**Shear modulus, volume per atom and minimum optical phonon frequency of crystals of space group C2/m**

The 17 crystals of space group C2/m in this table are compared by shear modulus, volume per atom and minimum optical phonon frequency. The calculations used MACE-MPA-0 and were run in MACE.

```
crystal	shear modulus (GPa)	volume per atom (Å³)	min. optical phonon at Γ (cm⁻¹)
Ti6C5	160.6	11.2	235.5
ZrTi5N6	143.1	10.1	143.6
Hf2Ti2VN5	128.1	10.4	106.8
WMo3	122.2	15.8	131.0
CoNi2B3	111.9	7.9	131.5
Zr2TiSiO8	104.6	11.2	-137.8
Ti3VO8	96.7	10.6	-75.6
Ni5Pd	83.7	11.8	121.2
Ti2W3	72.1	16.1	111.3
RuSnPb2O6	49.4	13.4	50.4
YAlSi2O7	48.0	11.3	53.3
Cr2FeAuO4	44.6	12.1	26.3
GaBiO3	31.4	15.0	39.8
Mg2CdHg3O6	24.9	15.0	64.4
Bi4PBrO4	20.1	20.5	-57.2
CuAu2Sn3	18.7	22.4	23.7
Pd5Si3Ge2	15.6	16.1	37.3
```

CuAu2Sn3 has the largest volume per atom in the table (22.4 Å³). The smallest volume per atom is found for CoNi2B3 (7.9 Å³). In most of the table, where the shear modulus is higher, the volume per atom is smaller. Compare WMo3 (shear modulus 122.2 GPa, volume per atom 15.8 Å³) with YAlSi2O7 (shear modulus 48.0 GPa, volume per atom 11.3 Å³). The shear modulus is higher for WMo3, but the volume per atom is larger, contrary to the tendency.

By convention, the table reports imaginary phonon frequencies as negative numbers. Any such value means that this form of the structure is not stable.